## Point defects in crystals that contain tungsten compared by outward shift of the neighbours and density of states near the Fermi level

The outward shift of the neighbours and density of states near the Fermi level of 8 point defects in crystals that contain tungsten were calculated with r2SCAN, using the unnamed plane-wave code, and are collected in the table.

```
crystal	crystal structure	defect	mean outward shift of neighbours (Å)	DOS within 0.4 eV of the Fermi level (states/eV per atom)
YWO4	Cmmm	W-on-Y antisite, cell of 24 atoms	-0.24	0.40
W4Si5Ge3	Amm2	W vacancy (next to 1 Ge and 9 Si), cell of 23 atoms	-0.04	0.20
Ta4Ru3W	I4/mmm	Ta vacancy, cell of 31 atoms	0.00	0.54
W3Si5Ge	Fmm2	Si vacancy (next to 1 Ge, 4 Si and 5 W), cell of 26 atoms	0.00	0.32
RuWN	P4/nmm	N vacancy, cell of 23 atoms	0.00	0.66
WMo2C3	P-6m2	C vacancy (next to 6 Mo), cell of 23 atoms	0.02	0.32
NbW2S6	–	S-on-W antisite (site 1 of 2), sheet, cell of 27 atoms	0.10	0.36
TaWN2	Pmm2	Ta vacancy (site 2 of 2), cell of 23 atoms	0.10	0.27
```

Across this table, the density of states near the Fermi level gives no clear guide to the outward shift of the neighbours.